Calculated band gaps for crystals that contain gallium

Below are the band gaps for 12 crystals that contain gallium, calculated with PBE0@PBE as implemented in GPAW. These calculations start from structures that had already been relaxed with rev-vdW-DF2. Unlike the other columns, the mean atomic mass is simply worked out from the formula.

| crystal | structure | mean atomic mass (u) | band gap (eV) |
|---|---|---|---|
| Ga2BiBr | R3m | 107 | 1.6 |
| Ga2Cd2O5 | P-3m1 | 49 | 2.7 |
| GaN | Fmm2 | 42 | 2.6 |
| GaSe | P6_3/mmc | 74 | 2.3 |
| GaInAsCl | R3m | 74 | 2.2 |
| GaTe | P6_3/mmc | 99 | 1.2 |
| GaN | P-6m2 | 42 | 3.1 |
| GaN | P6_3/mmc | 42 | 3.2 |
| Ga2PCl | P-6m2 | 51 | 2.1 |
| Ga2PBr | R3m | 63 | 2.5 |
| AlGaBN3 | Cmcm | 25 | 4.3 |
| Al3GaB2N6 | Cm | 21 | 4.1 |

Of all the entries, AlGaBN3 shows the largest band gap (4.3 eV) and GaTe the smallest (1.2 eV). As a rough rule in this table, the band gap is smaller for crystals whose mean atomic mass is higher, although not every pair follows it. The trend breaks for GaSe relative to Ga2PCl, where a higher mean atomic mass (74 u rather than 51 u) comes with a band gap that is larger, namely 2.3 eV rather than 2.1 eV. Taking only the 5 crystals that contain nitrogen, the average band gap is 3.5 eV, compared with 2.1 eV for those that do not.